# Calculated gap between filled and empty levels and maximum atomic spin moment of point defects in crystals that contain hafnium

We calculate the gap between filled and empty levels and maximum atomic spin moment of 9 point defects in crystals that contain hafnium with r2SCAN, using the unnamed plane-wave code, and collect the results in the table below.

```
crystal     crystal structure                                      defect  gap between filled and empty levels (eV)  max. spin moment of an atom (μB)
Zr3Hf3N8                 Imm2  Hf vacancy (6-fold site), cell of 27 atoms                                       0.0                               0.5
ZrHfSO3                  Pmm2           Zr interstitial, cell of 25 atoms                                       0.0                               0.0
Sr2HfTiO6                I4/m                Sr vacancy, cell of 39 atoms                                       0.0                               0.1
HfSn3S8                  R-3m  middle pair of P dopants, cell of 48 atoms                                       0.5                               0.4
HfO2                   Pca2_1                   H-doped, cell of 24 atoms                                       0.5                               0.1
Hf2SiSnO8               I-4m2                Sn vacancy, cell of 47 atoms                                       0.7                               0.7
ZrHfTiGeO8                I-4                Ge vacancy, cell of 59 atoms                                       1.1                               0.8
HfSiO4               I4_1/amd                  Ru-doped, cell of 48 atoms                                       1.4                               2.6
HfSnO4                   Pmma                                     6.25% N                                       1.6                               0.7
```

Crystals with a larger gap between filled and empty levels mostly have a larger maximum atomic spin moment as well. A comparison of H-doped HfO2 and the Hf vacancy in Zr3Hf3N8 runs against this tendency. H-doped HfO2 has the larger gap between filled and empty levels of the two (0.5 eV against 0.0 eV), while its maximum atomic spin moment (0.1 μB) is smaller than that of the Hf vacancy in Zr3Hf3N8 (0.5 μB).